**Band gaps across crystals of space group Pm-3m that contain oxygen**

This table gives calculated band gaps for 7 crystals of space group Pm-3m that contain oxygen. The calculations used PBE and were run in FLEUR MaX-R8.1. All structures had been relaxed with r2SCAN before these calculations. No calculation was needed for the mean atomic mass. It is fixed by each formula.

| crystal | band gap (eV) | mean atomic mass (u) |
|---|---|---|
| Mg3CdO4 | 1.19 | 31.17 |
| K3IO | 1.12 | 52.04 |
| K3BrO | 0.95 | 42.64 |
| Li3AuO | 0.90 | 46.76 |
| K3AuO | 0.52 | 66.05 |
| Rb3AuO | 0.16 | 93.87 |
| MgCd3O4 | 0.00 | 53.19 |

On the whole, the band gap drops as the mean atomic mass rises, though not in every case. The tendency does not hold for K3IO and K3BrO. With 52.04 u, K3IO has a higher mean atomic mass than K3BrO (42.64 u), while its band gap, 1.12 eV, is larger than that of K3BrO (0.95 eV). The band gap is largest for Mg3CdO4 (1.19 eV) and smallest for MgCd3O4 (0.00 eV).